Gap between filled and empty levels and change in volume per atom of point defects in crystals that contain oxygen

The table lists gap between filled and empty levels and change in volume per atom for 12 point defects in crystals that contain oxygen. All values were calculated with PBEsol in the unnamed plane-wave code.

| crystal | crystal structure | defect | gap between filled and empty levels (eV) | change in volume (%) |
|---|---|---|---|---|
| TiSiO4 | C2 | Ta-doped, cell of 36 atoms | 0.00 | 0.652 |
| SrMoO4 | I4_1/a | Ta-doped, cell of 24 atoms | 0.00 | 0.028 |
| BaIn2O4 | P2_1/m | Si-doped, cell of 28 atoms | 0.00 | -1.816 |
| LaCuO2 | R-3m | 25% Cd | 0.00 | 3.278 |
| ZrO2 | P4_2/nmc | Zn-doped, cell of 24 atoms | 0.00 | -0.414 |
| La2O3 | P-3m1 | 16.7% Sr | 0.00 | 0.654 |
| CdSnO3 | R-3 | Bi-doped, cell of 40 atoms | 0.00 | 1.547 |
| BiVO4 | I4_1/amd | W-doped, cell of 36 atoms | 0.00 | 2.031 |
| SnO2 | rutile | 6.25% Se | 0.42 | 6.005 |
| SrBi2O6 | P-31m | S-doped, cell of 27 atoms | 0.69 | 3.123 |
| AlBiO3 | R3c | In-doped, cell of 40 atoms | 2.72 | 4.053 |
| SiO2 | P1 | Sn-doped, cell of 48 atoms | 4.32 | 2.337 |

In most cases, the crystal with the larger change in volume per atom also has the larger gap between filled and empty levels. SnO2 with 6.25% Se and Sn-doped SiO2 go against this tendency. SnO2 with 6.25% Se has the larger change in volume per atom of the two (6.005 % against 2.337 %). Yet its gap between filled and empty levels is smaller: 0.42 eV against 4.32 eV. SnO2 with 6.25% Se and Si-doped BaIn2O4 mark the two ends of the change in volume per atom range. The value is 6.005 % for SnO2 with 6.25% Se and -1.816 % for Si-doped BaIn2O4.